# Computed work function and density of states near the Fermi level of films with (11-20) faces

For 18 films with (11-20) faces, the table gives work function and density of states near the Fermi level. The values come from LDA calculations run in GPAW. Geometries come from a prior relaxation with PBE.

| crystal | crystal structure | film | work function (eV) | DOS within 0.2 eV of the Fermi level (states/eV per atom) |
|---|---|---|---|---|
| Ir(11-20) | hcp | 5.5 Å | 5.320 | 1.71 |
| Cu2TeSe(11-20) | P-6m2 | 10.1 Å | 5.297 | 0.61 |
| TiMnSb2(11-20) | P-3m1 | 4.0 Å | 5.122 | 0.64 |
| PdTe(11-20) | NiAs type | 10.5 Å | 5.050 | 0.57 |
| ZnNiSe2(11-20) | R-3m | 7.2 Å | 4.990 | 0.73 |
| PdTeSe(11-20) | P3m1 | 9.8 Å | 4.916 | 0.31 |
| TiNiSi4(11-20) | R-3m | 7.3 Å | 4.758 | 0.50 |
| MoC(11-20) | WC type | 4.4 Å | 4.545 | 0.69 |
| GeSn(11-20) | NiAs type | 6.2 Å | 4.527 | 0.65 |
| CoAg(11-20) | – | 8 Å, Ag at the surface | 4.524 | 1.26 |
| AuPdSn2(11-20) | P-3m1 | 4.2 Å | 4.516 | 0.41 |
| TiBeB(11-20) | P-6m2 | 4.9 Å | 4.512 | 0.70 |
| NbN(11-20) | WC type | 7.4 Å | 4.332 | 0.59 |
| Ge2PbC(11-20) | P-6m2 | 7.9 Å | 4.210 | 0.36 |
| Bi(11-20) | R-3m | 4.6 Å | 4.080 | 0.32 |
| TiS(11-20) | – | 8 Å, S at the surface | 4.020 | 0.95 |
| FeCo(11-20) | R-3m | 6.3 Å | 3.866 | 1.29 |
| SrAlGe(11-20) | P-6m2 | 4.3 Å | 3.621 | 1.00 |

Sorting the table by work function leaves the density of states near the Fermi level without any clear pattern. A mean work function of 5.088 eV holds for the 3 crystals that contain tellurium, against 4.463 eV for the rest.

Ir(11-20) and SrAlGe(11-20) mark the two ends of the range in work function, with 5.320 eV and 3.621 eV. Bi(11-20) and TiS(11-20) have nearly the same work function, 4.080 eV and 4.020 eV, but clearly different densities of states near the Fermi level, 0.32 states/eV per atom and 0.95 states/eV per atom.